Computed values: density of states near the Fermi level, Fermi velocity and mean nearest-neighbour distance of crystals that contain tantalum

Calculations with PBEsol in SIESTA gave the density of states near the Fermi level, Fermi velocity and mean nearest-neighbour distance of 14 crystals that contain tantalum. These values are collected in the table. The mean atomic mass comes from the formula alone. No calculation is needed for it.

\begin{tabular}{lrrrrr}
\hline
crystal & structure & DOS within 0.2 eV of the Fermi level (states/eV per atom) & mean Fermi velocity (×10⁵ m/s) & mean nearest-neighbour distance (Å) & mean atomic mass (u) \\
\hline
La2ScTa & Pmm2 & 1.32 & 2.43 & 3.20 & 126 \\
TaAgRu2 & Heusler & 1.32 & 3.01 & 2.70 & 123 \\
TaNbP2 & Pmm2 & 0.19 & 3.39 & 2.52 & 84 \\
Ta2Ru & I4/mmm & 0.87 & 3.91 & 2.74 & 154 \\
TaGeSnC & Pmm2 & 0.51 & 4.73 & 2.24 & 96 \\
TaNb3 & P4/mmm & 1.47 & 4.88 & 2.84 & 115 \\
TaAlCuAg & P4mm & 0.29 & 6.50 & 2.63 & 95 \\
TaAu3 & P4/mmm & 0.53 & 6.60 & 2.86 & 193 \\
TaWCN & R3m & 0.32 & 6.67 & 2.14 & 98 \\
TaWC & P3m1 & 0.33 & 6.79 & 2.14 & 126 \\
TaC & zinc blende & 0.36 & 6.95 & 2.08 & 96 \\
TaW2 & I4/mmm & 0.38 & 8.23 & 2.75 & 183 \\
TaSi & Cmmm & 0.41 & 8.43 & 2.58 & 105 \\
TaAs2 & I4/mmm & 0.44 & 8.99 & 2.76 & 110 \\
\hline
\end{tabular}

Where the density of states near the Fermi level is higher, the mean nearest-neighbour distance is mostly larger too. TaC is an exception. Its density of states near the Fermi level is higher than that of TaNbP2, 0.36 states/eV per atom against 0.19 states/eV per atom. Yet its mean nearest-neighbour distance is smaller, 2.08 Å against 2.52 Å.

Another counterexample is TaAgRu2 compared with TaAs2. TaAgRu2 has the higher density of states near the Fermi level (1.32 states/eV per atom vs. 0.44 states/eV per atom). Its mean nearest-neighbour distance is smaller (2.70 Å vs. 2.76 Å). For La2ScTa, the mean nearest-neighbour distance is 3.20 Å. No other crystal here reaches that. At the other end stands TaC, with 2.08 Å.